# Calculated band gaps for crystals that contain nitrogen

What follows is a table of 7 crystals that contain nitrogen. The band gaps in it were calculated at the HISS+SOC level with the unnamed code. Before these calculations, the structures had been relaxed with a different method, HSE06. The mean atomic mass is listed for reference. It is fixed by the composition, not computed.

| crystal | mean atomic mass (u) | band gap (eV) |
|---|---|---|
| Cu4SeC4S3N4 (R3m) | 33.3 | 3.89 |
| Mg2SbN3 (Cmc2_1) | 35.4 | 3.56 |
| CuCSN (R3m) | 30.4 | 4.03 |
| Cu2SeC2SN2 (Pm) | 36.3 | 3.74 |
| Cu4Se3C4SN4 (R3m) | 39.2 | 3.61 |
| Hf2CN4 (P-3m1) | 60.7 | 4.08 |
| CuSeCN (R3m) | 42.1 | 3.48 |

The band gap ranges from 3.48 eV for CuSeCN up to 4.08 eV for Hf2CN4. There is no clear trend linking band gap and mean atomic mass among the entries here.